### Calculated density and volume per atom of crystals of space group P3m1

Listed below are the density and volume per atom of 10 crystals of space group P3m1, as obtained from calculations at the PET-MAD-S 1.6+D3(BJ) level with UPET. It should be added that the mean atomic mass follows from the formula alone and is not an outcome of the calculations.

```
crystal       density (g/cm³)  mean atomic mass (u)  volume per atom (Å³)
TiSiSn2O8               2.535                 36.78                 24.09
Al2GaAs3                4.280                 58.08                 22.53
ZnCd3Br2Cl6             4.344                 64.59                 24.69
TiSn4Se2S8              4.552                 62.48                 22.79
ZrSn4Se2S8              4.624                 65.37                 23.47
Ga2In2TeSeS2            5.007                 79.97                 26.52
HfSn4Se2S8              5.040                 71.18                 23.45
GaIn3Te2S2              5.180                 91.69                 29.39
Ga2TeSe                 5.263                 86.50                 27.29
Ga4Tl4Se5S3             6.254                 99.22                 26.34
```

A positive relation between density and mean atomic mass is apparent. Crystals whose density is higher generally have a higher mean atomic mass, though not in every case. An exception is TiSn4Se2S8. Its density (4.552 g/cm³) is higher than that of ZnCd3Br2Cl6 (4.344 g/cm³), yet its mean atomic mass, 62.48 u, is lower than the 64.59 u of ZnCd3Br2Cl6. Although the atoms of ZnCd3Br2Cl6 are heavier, it is the less dense of the two. This follows from the volume per atom, which is 24.69 Å³ for ZnCd3Br2Cl6 against 22.79 Å³ for TiSn4Se2S8.